### Maximum zone-centre phonon frequency without LO shift, minimum optical phonon frequency and Young's modulus of crystals of space group P2/m

We report the maximum zone-centre phonon frequency without LO shift, minimum optical phonon frequency and Young's modulus of 13 crystals of space group P2/m, calculated at the PBE+D3(BJ) level with VASP 6.6.1.

| crystal | max. phonon at Γ, no LO shift (cm⁻¹) | min. optical phonon at Γ (cm⁻¹) | Young's modulus (GPa) |
|---|---|---|---|
| NbSbSe4 | 245.3 | -37.57 | 65.85 |
| SnPb3I8 | 128.8 | 19.69 | 16.60 |
| ScAgCl4 | 314.1 | 30.18 | 15.31 |
| ScAgBr4 | 261.1 | 34.16 | 18.30 |
| InAgI4 | 151.2 | 36.20 | 22.01 |
| MnPbI2Cl2 | 199.2 | 38.67 | 23.27 |
| MgZnI4 | 247.8 | 46.04 | 26.54 |
| ZnCdCl4 | 247.4 | 54.75 | 28.41 |
| NiSbTe4 | 186.2 | 67.37 | 54.74 |
| HfTaSe4 | 245.2 | 77.88 | 78.49 |
| HfNbS4 | 363.2 | 90.89 | 85.36 |
| PtSnSe2S2 | 300.7 | 92.66 | 68.23 |
| MgZnH4O4 | 3719.9 | 147.59 | 93.63 |

In this set, the Young's modulus spans 15.31 GPa (ScAgCl4) to 93.63 GPa (MgZnH4O4). The Young's modulus and the minimum optical phonon frequency broadly rise together: where the Young's modulus is higher, the minimum optical phonon frequency is mostly higher. The trend does not hold for NbSbSe4 and InAgI4. Although NbSbSe4 has the higher Young's modulus (65.85 GPa versus 22.01 GPa), its minimum optical phonon frequency of -37.57 cm⁻¹ is lower than the 36.20 cm⁻¹ of InAgI4.

In the phonon table, negative frequencies denote imaginary modes, which indicate that the structure is not stable in this form.